Mean nearest-neighbour distance, minimum direct gap and surface energy, films with (11-20) faces that contain nitrogen

Mean nearest-neighbour distance, minimum direct gap and surface energy were calculated for 6 films with (11-20) faces that contain nitrogen with LDA in SIESTA and are collected below.

| crystal | crystal structure | film | mean nearest-neighbour distance (Å) | minimum direct gap (eV) | surface energy (J/m²) |
|---|---|---|---|---|---|
| ZnSiN2(11-20) | P3m1 | 6.1 Å | 1.747 | 1.50 | 1.65 |
| Al4PN3(11-20) | P3m1 | 6.5 Å | 1.882 | 1.47 | 1.34 |
| AlGaAsN(11-20) | P3m1 | 3.5 Å | 1.951 | 2.13 | 0.37 |
| ZnSnN2(11-20) | R3m | 5.1 Å | 1.954 | 0.20 | 1.71 |
| ScInN2(11-20) | P3m1 | 5.3 Å | 2.038 | 1.20 | 1.80 |
| ScN(11-20) | P6_3/mmc | 5.5 Å | 2.044 | 0.96 | 1.78 |

The largest minimum direct gap belongs to AlGaAsN(11-20) (2.13 eV) and the smallest to ZnSnN2(11-20) (0.20 eV). In most rows a higher surface energy goes with a smaller minimum direct gap. Exception: ScInN2(11-20) has the higher surface energy (1.80 J/m² vs 1.71 J/m² for ZnSnN2(11-20)), but its minimum direct gap is larger (1.20 eV vs 0.20 eV).